Table of effective electron mass and band gap for crystals that contain sodium

Below are the effective electron mass and band gap of 6 crystals that contain sodium. They were calculated with r2SCAN+D3(BJ). The program was the unnamed code. Before these calculations, the structures were relaxed with another method. That method was PBEsol. Mean atomic mass comes directly from the formula. The calculations do not produce it.

```
crystal       structure  mean atomic mass (u)  electron mass (mₑ)  band gap (eV)
Na3AgSb4Se7S         Cm                 78.05               0.194            0.5
Na4Sb4Se7S          R3m                 72.74               0.200            1.0
Na3Li3CdBr8        C2/m                 56.10               0.413            4.0
Na8TiSn3O12          C2                 32.50               0.711            3.4
Na4TiSnO6            C2                 29.54               1.136            3.5
Na8Ti3SnO12          C2                 26.59               1.263            3.5
```

The crystal first in mean atomic mass is last in effective electron mass, and this holds all the way down the list. Of the crystals in the table, 3 contain oxygen. For these, the effective electron mass averages 1.037 mₑ. For the rest, it averages 0.269 mₑ. The largest effective electron mass belongs to Na8Ti3SnO12. The smallest effective electron mass belongs to Na3AgSb4Se7S.